Computed formation energy and volume per atom across crystals of space group Pmm2

Below are 8 crystals of space group Pmm2. For each, the table gives formation energy and volume per atom, calculated with PET-MAD-S 1.6 in UPET.

```
crystal     formation energy (eV/atom)  volume per atom (Å³)
WMoSiC                          0.0104                  12.9
Nb3AlPtMo3                     -0.3139                  16.3
TiWGe2                         -0.1098                  15.7
TiNbW2Si4                      -0.1895                  14.9
In3AsP2                        -0.3739                  26.6
WMoSiN                         -0.1249                  12.8
CdHg3Te3S                      -0.2907                  32.9
Al2In2AsP3                     -0.5218                  23.6
```

In most cases, the formation energy is lower when the volume per atom is larger. This is a tendency, not a law. CdHg3Te3S goes against this. Its volume per atom is larger than that of Al2In2AsP3, 32.9 Å³ against 23.6 Å³. Yet its formation energy is higher: -0.2907 eV/atom against -0.5218 eV/atom. At the top of the range is CdHg3Te3S, with the largest volume per atom: 32.9 Å³. At the bottom is WMoSiN, with 12.8 Å³.

A caution: some of these crystals exist only on paper. Calculations of this kind do not show which ones can be made.